### Bulk modulus, shear modulus and transverse speed of sound of crystals of space group C2

Listed below are bulk modulus, shear modulus and transverse speed of sound for 7 crystals of space group C2. None of the values is measured, since all come from PET-OMat-S calculations in UPET.

| crystal | bulk modulus (GPa) | shear modulus (GPa) | transverse speed of sound (km/s) |
|---|---|---|---|
| Zn4Te2SeS | 50.5 | 24.6 | 2.2 |
| ZnHg2Se3 | 13.9 | 8.5 | 1.1 |
| Li2In2SeS3 | 35.0 | 16.4 | 2.1 |
| Al3Cu2Ag | 100.3 | 28.9 | 2.2 |
| TiNbSi3Ge | 146.7 | 106.3 | 4.4 |
| TiTaSi2Ge2 | 145.2 | 99.5 | 3.6 |
| Al2Ga2P3Cl3 | 54.0 | 26.9 | 2.9 |

The ranking by bulk modulus and the ranking by shear modulus coincide for every crystal in the table. Averaged over the 3 crystals that contain selenium, the bulk modulus is 33.1 GPa. For the rest of the table the mean is 111.5 GPa. Across the table, the bulk modulus is highest for TiNbSi3Ge and lowest for ZnHg2Se3. The two values are 146.7 GPa and 13.9 GPa.